# Crystals that contain oxygen, calculated minimum direct gaps

The following values of minimum direct gaps were calculated for 6 crystals that contain oxygen with PBE+D4, using CP2K. Prior to these calculations, the structures were relaxed with LDA. The mean atomic mass is not a calculated result but follows from the formula.

| crystal | minimum direct gap (eV) | mean atomic mass (u) |
|---|---|---|
| BaCO3 (C2/m) | 4.5 | 39.5 |
| BaCO3 (R32) | 4.5 | 39.5 |
| BaCO3 (Pnma) | 4.5 | 39.5 |
| BaCO3 (P6_3/mmc) | 4.2 | 39.5 |
| Zn2Al3GaO8 (Cm) | 2.5 | 29.2 |
| MgZn2O3 (Cm) | 1.5 | 33.8 |

Where the mean atomic mass is higher, the minimum direct gap is usually larger as well. The tendency does not hold for MgZn2O3 and Zn2Al3GaO8. The mean atomic mass of MgZn2O3 is higher, 33.8 u against 29.2 u, but its minimum direct gap, 1.5 eV, is smaller than that of Zn2Al3GaO8, 2.5 eV.